### Calculated formation energy and volume per atom of crystals of space group P3m1

The formation energy and volume per atom in this table belong to 11 crystals of space group P3m1 and result from calculations with MACE-MPA-0 in MACE. The formula alone fixes the mean atomic mass, so this column does not come from the calculations.

```
crystal     formation energy (eV/atom)  volume per atom (Å³)  mean atomic mass (u)
Nb3VC2                         -0.5003                 13.32                  58.9
Cd4SeS3                        -0.6392                 27.24                  78.1
ZnGeO2                         -1.2160                 14.89                  42.5
TiSi2SnO8                      -2.6018                 21.83                  29.2
Zn8TeSe3S4                     -0.7095                 22.61                  63.5
HfTa3P2C2                      -0.5933                 13.82                 100.9
AlGa3P2N2                      -0.4442                 15.63                  40.8
ZnPbTeSe                       -0.4022                 33.98                 119.8
Ta2Nb4C3N3                     -0.7770                 11.09                  67.6
Ti3SnO8                        -2.7301                 26.10                  32.5
CaZn5CdFe5                      0.0870                 15.77                  63.2
```

ZnPbTeSe has the largest volume per atom in the table, 33.98 Å³, and Ta2Nb4C3N3 has the smallest, 11.09 Å³. The volume per atom and the mean atomic mass show no clear relation in this table. If you average the volume per atom over the 3 crystals that contain selenium, you get 27.94 Å³. For the remaining crystals you get 16.56 Å³.